For 9 crystals that contain selenium, the table gives the density of states near the Fermi level and maximum atomic spin moment. These are calculated values, obtained with LDA in Quantum ESPRESSO 7.5. Only the mean atomic mass is not a calculated result. It is obtained from the chemical formula.

| crystal | structure | DOS within 0.2 eV of the Fermi level (states/eV per atom) | max. spin moment of an atom (μB) | mean atomic mass (u) |
|---|---|---|---|---|
| MnHgTeSe | R-3m | 0.5 | 2.6 | 115.52 |
| MnCdTeSe | R-3m | 0.5 | 3.5 | 93.48 |
| La2ScFeSe6 | P4/mmm | 0.7 | 2.0 | 85.24 |
| Cr2TeSe | P4mm | 1.0 | 0.2 | 77.64 |
| VSe2 | CdI2 type | 0.8 | 0.0 | 69.63 |
| CrCuSe2 | R3m | 0.3 | 2.7 | 68.37 |
| MnFeSe2 | P-4m2 | 0.9 | 1.2 | 67.18 |
| FeHSe2 | Pnnm | 0.6 | 0.6 | 53.70 |
| Li2CrSe2 | P-4m2 | 0.4 | 3.2 | 44.76 |

The maximum atomic spin moment spans from 0.0 μB for VSe2 to 3.5 μB for MnCdTeSe. In general, crystals with a higher density of states near the Fermi level have a smaller maximum atomic spin moment, although the relation is only approximate. Compare MnCdTeSe and CrCuSe2. The density of states near the Fermi level is higher for MnCdTeSe (0.5 states/eV per atom against 0.3 states/eV per atom), but the maximum atomic spin moment of MnCdTeSe is larger (3.5 μB against 2.7 μB), contrary to the trend.